The band gaps of 14 crystals that contain aluminium were computed with HSE06@PBE in GPAW. The table collects the results. The structures used here had been relaxed with PBEsol. The column for mean atomic mass is derived from the formula alone.

```
crystal	structure	band gap (eV)	mean atomic mass (u)
AlB3P2N2	P3m1	1.8	18.7
AlGaB2O6	R-3	6.9	21.4
Al5InP6	P31m	2.6	36.3
BaZrAl2O6	Imm2	5.3	37.9
ZnAlInO4	R3m	3.7	38.7
Y4AlInN6	P3m1	2.0	48.5
LuTa2AlO8	Immm	4.5	57.7
CaAl2Se4	I-4	3.9	58.6
AlGa4As4P	Cm	1.8	63.7
Al5In2Sb4AsP2	Cm	1.2	70.6
AlGaInAs3	Pm	1.2	72.7
AlIn2As2P	Pm	1.1	72.9
Al2GaInSbAs3	P2_1	1.3	73.1
Al2GaInSb4	I-42m	1.1	90.7
```

Crystals that contain oxygen (4 of them) have a mean band gap of 5.1 eV, compared with 1.8 eV for the others. In general, a higher mean atomic mass goes with a smaller band gap, with some exceptions. An exception is LuTa2AlO8. Its mean atomic mass is higher than that of AlB3P2N2 (57.7 u against 18.7 u), but its band gap is larger: 4.5 eV against 1.8 eV.